This table holds the calculated mean nearest-neighbour distance and density of 18 crystals that contain tantalum. The calculations were done in SIESTA at the WC level. The mean atomic mass in the table is not a calculated result. It follows directly from the formula.

```
crystal,mean nearest-neighbour distance (Å),mean atomic mass (u),density (g/cm³)
TaWCN (Cm),2.192,98,15.3
TaAs (NiAs type),2.617,128,12.4
HfTaVN3 (P3m1),2.153,75,12.2
Ta2GeSe (Imm2),2.610,128,12.2
TaMnAlCo (F-43m),2.554,80,10.4
TaNb3Ge4Bi2Sb2 (I4mm),2.778,118,9.9
TaNb3Sb4 (Pmm2),2.793,118,9.3
TaNbSb4 (P2/c),2.858,127,9.3
TaWTe3S (Pm),2.669,130,9.1
TaNb3Ge2Se2 (C2),2.620,95,9.0
TaNb3In2Ge4Sb2 (I4mm),2.754,102,8.8
TiTa3Si8 (C222),2.541,68,7.9
TiTaSi4 (P2_1/m),2.506,57,6.5
ZrTi2TaSi4 (Pmmm),2.597,60,6.4
ScTaO4 (I-4m2),1.988,48,6.1
Li2TaSe2 (P-4m2),2.575,71,5.8
Ta2O5 (I4/mmm),1.906,63,5.6
TaVO5 (I4mm),1.801,45,4.4
```

Crystals with a higher mean atomic mass mostly have a higher density as well. This does not hold for TaWTe3S and TaWCN. The mean atomic mass of TaWTe3S is higher (130 u against 98 u), but its density of 9.1 g/cm³ is lower than the 15.3 g/cm³ of TaWCN. The density of TaWTe3S is lower than that of TaWCN, despite its heavier atoms. Its atoms take up more room (23.82 Å³ against 10.60 Å³ per atom), and since density is mean atomic mass divided by volume per atom, this is what decides it. Of all crystals here, TaVO5 comes out with the lowest density, 4.4 g/cm³. At the other end is TaWCN, with 15.3 g/cm³.